Listed below are distance to the site's neighbours, change in volume per atom and density of states near the Fermi level of 11 tungsten-doped crystals. All values were calculated with r2SCAN using the unnamed plane-wave code.

| crystal | crystal structure | defect | mean distance to neighbours (Å) | change in volume (%) | DOS within 0.4 eV of the Fermi level (states/eV per atom) |
|---|---|---|---|---|---|
| ZrB2 | P6/mmm | W-doped, cell of 24 atoms | 2.50 | −2.38 | 0.2 |
| Al5Mo | R-3c | W-doped, cell of 48 atoms | 2.77 | −0.03 | 0.2 |
| TiS | WC type | W-doped, cell of 36 atoms | 2.47 | −0.37 | 0.3 |
| TaAlCo2 | Heusler | W-doped, cell of 32 atoms | 2.53 | −0.35 | 0.2 |
| TaNbP2 | Cm | W-doped, cell of 36 atoms | 2.51 | −0.64 | 0.2 |
| TaAl3 | I4/mmm | W-doped, cell of 36 atoms | 2.80 | −0.63 | 0.2 |
| TaNbC2 | P-6m2 | W-doped, cell of 32 atoms | 2.12 | −0.58 | 0.4 |
| V3Ge | Pm-3n | W-doped, cell of 32 atoms | 2.77 | 0.64 | 1.1 |
| TiB | Pnma | W-doped, cell of 32 atoms | 2.37 | −0.58 | 0.4 |
| MoSi2 | I4/mmm | W-doped, cell of 27 atoms | 2.61 | 0.05 | 0.1 |
| HfZn2 | cubic Laves | W-doped, cell of 24 atoms | 2.99 | −2.14 | 0.8 |

The largest distance to the site's neighbours is that of W-doped HfZn2, at 2.99 Å, and the smallest is that of W-doped TaNbC2, at 2.12 Å. The table shows no clear tendency connecting distance to the site's neighbours with change in volume per atom. W-doped TaAl3 and W-doped V3Ge have nearly the same distance to the site's neighbours, 2.80 Å and 2.77 Å, but clearly different changes in volume per atom, −0.63 % and 0.64 %.